Point defects in crystals that contain oxygen: gap between filled and empty levels and maximum atomic spin moment

The following table gathers calculated gap between filled and empty levels and maximum atomic spin moment for 13 point defects in crystals that contain oxygen. The calculations were performed in the unnamed code at the DD-r2SCANH level. The crystal structures had previously been relaxed with HSE06.

| crystal | crystal structure | defect | gap between filled and empty levels (eV) | max. spin moment of an atom (μB) |
|---|---|---|---|---|
| GeO2 | P3_121 | V-doped, cell of 27 atoms | 5.43 | 0.8 |
| Y2Si2O7 | C2/m | V-doped, cell of 33 atoms | 5.29 | 0.8 |
| LaVO4 | P2_1/c | Ti-doped, cell of 24 atoms | 3.53 | 0.8 |
| La2MgHfO6 | P2_1/c | N-doped, cell of 40 atoms | 3.49 | 0.7 |
| ZnGa2O4 | spinel | Se-doped, cell of 28 atoms | 3.31 | 0.4 |
| SrTiO3 | I4/mcm | Rh-doped, cell of 40 atoms | 3.24 | 2.4 |
| ZrO2 | Pca2_1 | Ag-doped, cell of 24 atoms | 2.86 | 0.5 |
| NbGaO4 | C2/m | 25% Zn | 2.83 | 0.8 |
| ZrSiO4 | I4_1/amd | Bi-doped, cell of 48 atoms | 2.69 | 0.2 |
| LuVO4 | I4_1/amd | 4.17% P | 2.46 | 0.4 |
| AlAgO2 | Pna2_1 | P-doped, cell of 32 atoms | 1.94 | 0.3 |
| In2O3 | R-3c | P-doped, cell of 30 atoms | 1.53 | 0.5 |
| HfNb3O6 | R-3 | As-doped, cell of 40 atoms | 1.26 | 0.2 |

The gap between filled and empty levels ranges from 1.26 eV for As-doped HfNb3O6 to 5.43 eV for V-doped GeO2. Taken as a whole, the table shows the gap between filled and empty levels increasing with the maximum atomic spin moment, albeit not in every case. The tendency does not hold for NbGaO4 with 25% Zn and Se-doped ZnGa2O4. Although the maximum atomic spin moment of NbGaO4 with 25% Zn is larger (0.8 μB as against 0.4 μB), its gap between filled and empty levels of 2.83 eV is smaller than the 3.31 eV of Se-doped ZnGa2O4.